**Change in volume per atom, distance to the site's neighbours and substitution energy of point defects in crystals that contain selenium**

For each of 13 point defects in crystals that contain selenium, the table gives the change in volume per atom, distance to the site's neighbours and substitution energy as calculated with MACE-MPA-0 in MACE.

```
crystal,crystal structure,defect,change in volume (%),mean distance to neighbours (Å),substitution energy (eV)
Cu2ZnSnSe4,I-42m,"Pb-doped, cell of 32 atoms",4.7,2.8913,0.75
Hg2SeS,P3m1,"Bi-doped, cell of 32 atoms",2.3,2.8552,1.04
Zn4SeS3,R3m,"Hg-doped, cell of 32 atoms",1.9,2.5464,1.48
Cu3AsSe4,I-42m,"Mn-doped, cell of 32 atoms",1.6,2.4522,-0.48
MgSe,wurtzite,"Te-doped, cell of 36 atoms",1.3,2.7713,0.84
Sn3Te2Se,P-3m1,"N-doped, cell of 24 atoms",0.8,2.9055,2.26
Sn2Pb2SeS3,R3m,"As-doped, cell of 32 atoms",0.2,2.9344,0.95
CaCu2SnSe4,I-4,"Co-doped, cell of 32 atoms",-0.1,2.4089,0.66
Zn5Se2S3,I-4m2,"Ga-doped, cell of 50 atoms",-0.1,2.3336,0.61
Ge2SnTeSe2,P3m1,"In-doped, cell of 24 atoms",-0.8,2.9160,0.02
HfSiSe,P4/nmm,"C-doped, −1% biaxial strain in the (001) plane, cell of 48 atoms",-1.2,2.3505,3.10
Pb5Se4S,R-3m,"Ga-doped, cell of 30 atoms",-1.7,2.9865,0.70
Cd6Se5S,R3,"Cu-doped, cell of 24 atoms",-2.6,2.4615,1.09
```

The distance to the site's neighbours does not follow the change in volume per atom in any clear way here. Splitting the table, the 3 crystals that contain zinc give a mean change in volume per atom of 2.2 %, and the rest give 0.0 %. Pb-doped Cu2ZnSnSe4 has the largest change in volume per atom (4.7 %), while Cu-doped Cd6Se5S has the smallest change in volume per atom (-2.6 %).